This table collects calculated band gaps for 8 crystals that contain fluorine, obtained with HSE03 in VASP 6.6.1. All structures used here had first been relaxed with LDA. The column for mean atomic mass follows from the formula of each crystal and does not depend on the calculations.

```
crystal           mean atomic mass (u)  band gap (eV)
BaAgTeF (P4/nmm)                  97.9           2.45
BaCuTeF (P4/nmm)                  86.9           1.62
CsBrF (I4/mmm)                    77.3           3.72
BaLiTeF (P4/nmm)                  72.7           3.21
LiBrF (I4/mmm)                    35.3           1.20
KF (rock salt)                    29.0           8.51
NaF (rock salt)                   21.0           8.62
LiF (rock salt)                   13.0          11.95
```

As a tendency, the band gap decreases as the mean atomic mass increases, so crystals with a higher mean atomic mass mostly show a smaller band gap. The tendency does not hold for BaAgTeF and LiBrF. Although the mean atomic mass of BaAgTeF is higher (97.9 u against 35.3 u), its band gap is larger (2.45 eV against 1.20 eV).

Grouping the crystals shows that the 3 which contain tellurium reach a mean band gap of 2.43 eV, against 6.80 eV for the others. The series LiF 11.95 eV, NaF 8.62 eV, KF 8.51 eV differs in only one element, taken further down the same group each time, and the band gap decreases throughout. The band gap of LiF, 11.95 eV, is the largest value in the table, and that of LiBrF, 1.20 eV, is the smallest.